# Results for crystals of space group P3m1: Young's modulus, density of states at the Fermi level and bulk modulus

In this round I calculated Young's modulus, density of states at the Fermi level and bulk modulus for 8 crystals of space group P3m1 using the unnamed code with PBE+D3(BJ), and I list the values here. These results do not establish that all of the crystals can be made. Some of them exist so far only on paper.

\begin{tabular}{lrrr}
\hline
crystal & Young's modulus (GPa) & DOS at the Fermi level (states/eV per atom) & bulk modulus (GPa) \\
\hline
PtSeS & 115 & 0.14 & 67.6 \\
ReMoSe2S2 & 94 & 0.51 & 55.8 \\
NbWSeS3 & 91 & 0.45 & 59.4 \\
NbMoSe2S2 & 77 & 0.50 & 55.7 \\
ReWSeS3 & 76 & 0.34 & 51.2 \\
Re2SeS3 & 76 & 0.86 & 50.3 \\
NbWTe2S2 & 54 & 0.81 & 50.9 \\
Ti2Te3Se & 35 & 0.41 & 37.8 \\
\hline
\end{tabular}

As far as I can see, the Young's modulus tends to follow the bulk modulus: where the bulk modulus is higher, the Young's modulus is usually higher too. The trend does not hold for NbWSeS3 and ReMoSe2S2. Although the bulk modulus of NbWSeS3 is higher (59.4 GPa compared with 55.8 GPa), its Young's modulus of 91 GPa is lower than the 94 GPa of ReMoSe2S2. Of the crystals in the table, PtSeS has the highest bulk modulus (67.6 GPa) and Ti2Te3Se the lowest bulk modulus (37.8 GPa).